Data brief on crystals of space group P-6m2: Debye temperature, elastic constant C33 and maximum zone-centre phonon frequency without LO shift

This brief covers 10 crystals of space group P-6m2. The Debye temperature, elastic constant C33 and maximum zone-centre phonon frequency without LO shift in the table come from my PET-OMAD-S calculations in UPET.

| crystal | elastic Debye temperature (K) | C33 (GPa) | max. phonon at Γ, no LO shift (cm⁻¹) |
|---|---|---|---|
| BaNaAs | 183.36 | 54.6 | 235.2 |
| TaNb2CN2 | 610.24 | 669.5 | 658.3 |
| W2SiC | 486.95 | 479.2 | 670.5 |
| Zr4AlCd | 291.14 | 172.7 | 282.1 |
| Ta3VN4 | 601.68 | 733.5 | 620.8 |
| CuIr3 | 386.58 | 479.7 | 236.6 |
| Al2CuAg | 310.13 | 172.6 | 282.2 |
| TaVN2 | 678.24 | 749.6 | 637.4 |
| TiNbIr6 | 406.78 | 622.4 | 254.5 |
| NiRh3 | 441.18 | 428.3 | 268.6 |

The highest maximum zone-centre phonon frequency without LO shift in the table belongs to W2SiC, at 670.5 cm⁻¹, and the lowest to BaNaAs, at 235.2 cm⁻¹. Where the Debye temperature is higher, the maximum zone-centre phonon frequency without LO shift is usually higher too. I note an exception in CuIr3 and Zr4AlCd. The Debye temperature is 386.58 K for CuIr3 and 291.14 K for Zr4AlCd, and the maximum zone-centre phonon frequency without LO shift is 236.6 cm⁻¹ and 282.1 cm⁻¹, so the maximum zone-centre phonon frequency without LO shift of CuIr3 is lower. The 3 crystals that contain nitrogen have a mean maximum zone-centre phonon frequency without LO shift of 638.8 cm⁻¹. The others average 318.5 cm⁻¹.